Point defects in crystals that contain gallium: change in volume per atom, substitution energy and distance to the site's neighbours

The change in volume per atom, substitution energy and distance to the site's neighbours of 12 point defects in crystals that contain gallium are given in the table. All of them were obtained from calculations with PBEsol in VASP.

| crystal | crystal structure | defect | change in volume (%) | substitution energy (eV) | mean distance to neighbours (Å) |
|---|---|---|---|---|---|
| Ga2SbAs | R3m | P-doped, cell of 28 atoms | -0.9 | 0.01 | 2.42 |
| Ga3SbAsP | P3m1 | Sn-doped, cell of 24 atoms | -0.4 | 0.43 | 2.58 |
| Al2GaInSbAs3 | Pm | Si-doped, cell of 32 atoms | -2.1 | 0.46 | 2.46 |
| GaAs | zinc blende | N-doped, cell of 32 atoms | -4.0 | 0.76 | 2.04 |
| Al5Ga2As7 | C2 | Zn-doped, cell of 28 atoms | -0.2 | 0.89 | 2.44 |
| GaIn3O6 | R3 | Ge-doped, cell of 40 atoms | 0.7 | 1.03 | 1.95 |
| Ga5InAs4P2 | P3m1 | Ge-doped, cell of 36 atoms | 0.8 | 1.21 | 2.50 |
| AlGaIn3P5 | R3m | Hg-doped, cell of 40 atoms | 0.7 | 1.54 | 2.54 |
| GaAlAs2 | P3m1 | Sn-doped, −0.8% biaxial strain in the (0001) plane, cell of 36 atoms | 0.9 | 1.66 | 2.61 |
| Al2Ga4As3P3 | Pm | Sn-doped, cell of 24 atoms | 3.1 | 2.17 | 2.57 |
| GaAl3N4 | P-43m | Pb-doped, cell of 32 atoms | 4.2 | 6.28 | 2.24 |
| Al3GaO6 | R3 | Hg-doped, cell of 40 atoms | 2.7 | 6.58 | 2.23 |

Pb-doped GaAl3N4 has the largest change in volume per atom in the table, at 4.2 %. The smallest change in volume per atom belongs to N-doped GaAs, at -4.0 %. As a rough guide, the crystals whose change in volume per atom is larger are mostly also the ones whose substitution energy is higher. The tendency does not hold for P-doped Ga2SbAs and N-doped GaAs. Although P-doped Ga2SbAs has a larger change in volume per atom (-0.9 % against -4.0 %), its substitution energy (0.01 eV) is lower than that of N-doped GaAs (0.76 eV). The 8 crystals that contain arsenic have a mean change in volume per atom of -0.3 %, the others one of 2.1 %. These are neutral defects, with energies given for exchange of atoms with the pure elements.